### Crystals of three elements: formation energy and density

The formation energy and density listed here for 14 crystals of three elements are calculated values (SevenNet-l3i5, SevenNet 0.13.0).

| crystal | formation energy (eV/atom) | density (g/cm³) |
|---|---|---|
| Zr2HfO6 (Immm) | -3.3396 | 7.5 |
| SrZnF4 (P4/mmm) | -3.0062 | 4.6 |
| HfCdO3 (R-3) | -2.5372 | 8.3 |
| GaInO3 (R32) | -1.6524 | 6.6 |
| SnPbO3 (Amm2) | -1.3708 | 8.6 |
| MgZnBr4 (Cmmm) | -1.1869 | 4.0 |
| GaAlN2 (P3m1) | -0.9784 | 4.6 |
| Zn5TeSe4 (I-4m2) | -0.6601 | 5.2 |
| WMo3Si8 (C2/m) | -0.4783 | 7.1 |
| AlGa3P4 (P3m1) | -0.4727 | 3.6 |
| TaCo2Ru (P4/mmm) | -0.2339 | 12.6 |
| Co2CuGe2 (Pmma) | -0.2221 | 8.4 |
| Al4GaSb5 (Imm2) | -0.1674 | 4.3 |
| Co8Sb3As (P4mm) | -0.0309 | 9.1 |

No pattern connecting density and formation energy emerges from this table. The 3 crystals that contain cobalt have a mean density of 10.0 g/cm³, the others one of 5.9 g/cm³.

No crystal in the table exceeds TaCo2Ru in density (12.6 g/cm³), and none falls below AlGa3P4 (3.6 g/cm³). With almost equal densities, 8.3 g/cm³ for HfCdO3 and 8.4 g/cm³ for Co2CuGe2, the two crystals still differ clearly in formation energy: -2.5372 eV/atom against -0.2221 eV/atom.